### Tabulated change in volume per atom and substitution energy of gallium-doped crystals

The table below lists the change in volume per atom and substitution energy of 10 gallium-doped crystals, as calculated with r2SCAN in the unnamed plane-wave code.

| crystal | crystal structure | defect | change in volume (%) | substitution energy (eV) |
|---|---|---|---|---|
| PtSb2 | Pa-3 | Ga-doped, cell of 48 atoms | -0.435 | 0.736 |
| In7Sb3As4 | C2 | Ga-doped, cell of 28 atoms | -1.563 | 0.077 |
| Hf2Ge | I4/mcm | Ga-doped, cell of 24 atoms | 0.265 | 0.577 |
| HfSiC2 | P3m1 | Ga-doped, cell of 32 atoms | 1.102 | 1.903 |
| TiCoSi | P-62m | Ga-doped, cell of 27 atoms | 0.783 | 1.149 |
| SiGe6C | P3m1 | Ga-doped, cell of 32 atoms | -0.259 | 0.083 |
| FeGe | P2_13 | Ga-doped, cell of 32 atoms | 0.290 | -0.447 |
| Mg3Zn2O5 | R-3m | Ga-doped, cell of 40 atoms | 1.266 | 1.463 |
| In2O3 | R-3c | Ga-doped, cell of 30 atoms | -2.182 | -0.240 |
| ZrB2 | P6/mmm | Ga-doped, cell of 24 atoms | 4.383 | 2.673 |

- The highest substitution energy in the table belongs to Ga-doped ZrB2 (2.673 eV). The lowest belongs to Ga-doped FeGe (-0.447 eV).
- As a rule, though not without exceptions, the crystals with the larger change in volume per atom are also those with the higher substitution energy.
- This does not hold for Ga-doped FeGe and Ga-doped PtSb2. The change in volume per atom is 0.290 % for Ga-doped FeGe and -0.435 % for Ga-doped PtSb2, whereas the substitution energy is -0.447 eV for Ga-doped FeGe and 0.736 eV for Ga-doped PtSb2, so that the substitution energy of Ga-doped FeGe is lower.

Only neutral defects are considered here. Atoms added or removed are exchanged with the pure elements.